Computed volume per atom and lattice parameter c for crystals with the hcp structure

I ran optB88-vdW calculations in VASP 6.6.1 for 9 crystals with the hcp structure, and the table below gives the volume per atom and lattice parameter c that came out of them.

| crystal | volume per atom (Å³) | c (Å) |
|---|---|---|
| Os | 14.4 | 4.360 |
| Ir | 14.7 | 4.465 |
| Re | 15.0 | 4.484 |
| Pd | 15.3 | 4.641 |
| Ag | 17.6 | 4.828 |
| Ta | 18.6 | 5.148 |
| Li | 20.0 | 4.983 |
| Sb | 27.9 | 5.348 |
| La | 36.6 | 6.060 |

The lattice parameter c follows the volume per atom fairly well, in the sense that crystals whose volume per atom is larger mostly have a larger lattice parameter c too. Li and Ta go against the trend. With a volume per atom of 20.0 Å³, Li lies above Ta at 18.6 Å³, while its lattice parameter c is smaller, at 4.983 Å against 5.148 Å.